Maximum shift of a host atom, outward shift of the neighbours and maximum gap near the Fermi level of point defects in crystals that contain silicon

Each row is one of 14 point defects in crystals that contain silicon, and the columns give its maximum shift of a host atom, outward shift of the neighbours and maximum gap near the Fermi level as calculated with PBEsol using VASP 6.6.1.

```
crystal,crystal structure,defect,max. shift of a host atom (Å),mean outward shift of neighbours (Å),max. gap near the Fermi level (eV)
Si3SnO8,C2,"O vacancy (site 1 of 4), cell of 23 atoms",0.7,-0.3,3.3
SiO2,Ima2,"O vacancy (site 1 of 3), cell of 35 atoms",0.5,-0.3,5.4
SiGeSn2O8,Immm,"O vacancy (next to 1 Ge, 1 Si and 1 Sn), cell of 23 atoms",0.7,-0.2,1.6
SnSiO4,Cmmm,"Si-on-Sn antisite, −1.5% biaxial strain in the (010) plane, cell of 24 atoms",0.2,-0.2,2.4
Si2GeO6,C2,"Si-on-Ge antisite, cell of 36 atoms",0.1,-0.1,4.8
Si2Ge3SnN8,Pm,"N vacancy (site 2 of 8), cell of 27 atoms",0.5,-0.1,0.7
SiGeN2O,P2_1,"N vacancy (next to 1 Ge and 2 Si), cell of 29 atoms",0.3,-0.1,1.6
SiGe2SnO8,C2/m,"Si-on-Ge antisite, cell of 36 atoms",0.1,-0.1,1.8
Si13Ge,Cm,"Ge-on-Si antisite (site 3 of 13), cell of 42 atoms",0.0,0.0,0.5
Mg4Si3SnN8,P-4,"N vacancy (next to 1 Si), cell of 31 atoms",0.3,0.1,1.9
Si5SnC6,P3m1,"Sn-on-Si antisite (site 1 of 5), cell of 48 atoms",0.2,0.2,0.6
Si2GeSn3N8,Pm,"Sn-on-Si antisite (site 2 of 2), cell of 28 atoms",0.3,0.2,1.1
SiC,P3m1,"Si vacancy (site 5 of 5), cell of 39 atoms",0.3,0.3,0.5
BaHg2Si2Se7,Pc,"Se-on-Si antisite (site 2 of 2), cell of 24 atoms",1.0,0.3,0.8
```

Take the 7 crystals that contain oxygen. Their mean maximum gap near the Fermi level is 3.0 eV, against 0.9 eV for the others. Compare the maximum gap near the Fermi level and outward shift of the neighbours columns: a larger maximum gap near the Fermi level tends to go with a smaller outward shift of the neighbours. One pair that goes against it is the N vacancy in Mg4Si3SnN8 (maximum gap near the Fermi level 1.9 eV, outward shift of the neighbours 0.1 Å) and the N vacancy in Si2Ge3SnN8 (maximum gap near the Fermi level 0.7 eV, outward shift of the neighbours −0.1 Å). The N vacancy in Mg4Si3SnN8 has the larger maximum gap near the Fermi level, yet its outward shift of the neighbours is larger.